The table below lists the substitution energy and maximum gap near the Fermi level of 8 fluorine-doped crystals, as calculated with r2SCAN+D3(BJ) in the unnamed plane-wave code.

| crystal | crystal structure | defect | substitution energy (eV) | max. gap near the Fermi level (eV) |
|---|---|---|---|---|
| Ta2VO6 | P4_2/mnm | F-doped, cell of 36 atoms | 0.79 | 0.288 |
| HfSnSe2S2 | P3m1 | F-doped, cell of 24 atoms | -1.32 | 1.015 |
| K3Ta2NbO9 | P4/mmm | F-doped, cell of 60 atoms | -0.71 | 2.153 |
| Ga2O3 | C2/m | F-doped, cell of 30 atoms | 1.21 | 2.750 |
| GeO2 | P3_121 | F-doped, cell of 27 atoms | 1.63 | 2.930 |
| NaLiNb2O6 | R3 | F-doped, cell of 40 atoms | 0.09 | 3.169 |
| Sr2ZrHfO6 | I4/m | F-doped, cell of 30 atoms | 1.62 | 4.532 |
| HfO2 | Pca2_1 | F-doped, cell of 24 atoms | 2.43 | 4.859 |

The substitution energies range from -1.32 eV for F-doped HfSnSe2S2 to 2.43 eV for F-doped HfO2. When the crystals are compared in pairs, the one with the higher substitution energy usually also has the larger maximum gap near the Fermi level. This does not hold for F-doped Ta2VO6 compared with F-doped K3Ta2NbO9. With a higher substitution energy, 0.79 eV versus -0.71 eV, F-doped Ta2VO6 nonetheless has a smaller maximum gap near the Fermi level, 0.288 eV versus 2.153 eV. All defects are taken as neutral. Their energies are given for exchange of atoms with the pure elements.